Mean nearest-neighbour distance and density of states near the Fermi level across sheets that contain tellurium

Here we report the mean nearest-neighbour distance and density of states near the Fermi level for 7 sheets that contain tellurium, all calculated with rev-vdW-DF2 using Quantum ESPRESSO.

| crystal | form | mean nearest-neighbour distance (Å) | DOS within 0.2 eV of the Fermi level (states/eV per atom) |
|---|---|---|---|
| WTe2 | single layer | 2.7347 | 0.2 |
| GeTe3S | single layer | 2.7087 | 0.3 |
| CuTe | 2 layers | 2.6044 | 0.4 |
| TiTe2 | single layer | 2.7708 | 0.5 |
| PdPtTeS | 3 layers | 2.4856 | 0.6 |
| CoTe2 | 2 layers | 2.5501 | 0.6 |
| TaWTe2S2 | single layer | 2.5403 | 0.7 |

The table's largest mean nearest-neighbour distance belongs to TiTe2 (2.7708 Å), its smallest to PdPtTeS (2.4856 Å). Crystals with a larger mean nearest-neighbour distance mostly have a lower density of states near the Fermi level. Compare TiTe2 with GeTe3S: TiTe2 has a larger mean nearest-neighbour distance (2.7708 Å against 2.7087 Å), and still its density of states near the Fermi level is higher (0.5 states/eV per atom against 0.3 states/eV per atom).